Listed below are 9 crystals that contain tin, each with its density, formation energy and mean nearest-neighbour distance, all calculated with MS2 as implemented in VASP 6.6.1.

```json
[
  {"crystal": "SiSn", "structure": "zinc blende", "density (g/cm³)": 4.513, "formation energy (eV/atom)": 0.1896, "mean nearest-neighbour distance (Å)": 2.60},
  {"crystal": "SiGe2Sn", "structure": "R3m", "density (g/cm³)": 4.884, "formation energy (eV/atom)": 0.1002, "mean nearest-neighbour distance (Å)": 2.46},
  {"crystal": "Ge5Sn3", "structure": "P3m1", "density (g/cm³)": 5.490, "formation energy (eV/atom)": 0.0495, "mean nearest-neighbour distance (Å)": 2.55},
  {"crystal": "GeSn2Pb3", "structure": "Imm2", "density (g/cm³)": 7.237, "formation energy (eV/atom)": 0.2351, "mean nearest-neighbour distance (Å)": 2.80},
  {"crystal": "ZnSn3", "structure": "P6_3/mmc", "density (g/cm³)": 7.487, "formation energy (eV/atom)": 0.0945, "mean nearest-neighbour distance (Å)": 3.13},
  {"crystal": "BaTiSnPbO6", "structure": "F-43m", "density (g/cm³)": 7.717, "formation energy (eV/atom)": -2.4691, "mean nearest-neighbour distance (Å)": 2.15},
  {"crystal": "Nb3Sn", "structure": "Pm-3n", "density (g/cm³)": 9.007, "formation energy (eV/atom)": -0.2768, "mean nearest-neighbour distance (Å)": 2.71},
  {"crystal": "SnPbO3", "structure": "P4mm", "density (g/cm³)": 9.123, "formation energy (eV/atom)": -1.5978, "mean nearest-neighbour distance (Å)": 2.13},
  {"crystal": "Pd3Sn", "structure": "Cu3Au type", "density (g/cm³)": 11.612, "formation energy (eV/atom)": -0.5887, "mean nearest-neighbour distance (Å)": 2.81}
]
```

A higher formation energy is, for the most part, accompanied by a lower density. One departure concerns GeSn2Pb3 and SiGe2Sn. With a formation energy of 0.2351 eV/atom, GeSn2Pb3 exceeds SiGe2Sn (0.1002 eV/atom), while its density, at 7.237 g/cm³, is higher than that of SiGe2Sn, at 4.884 g/cm³. At the extremes of the table are GeSn2Pb3, whose formation energy of 0.2351 eV/atom is the highest formation energy listed, and BaTiSnPbO6, whose formation energy of -2.4691 eV/atom is the lowest formation energy. A mean formation energy of -1.2773 eV/atom is found for the 3 crystals that contain lead, as against -0.0720 eV/atom for the rest of the table.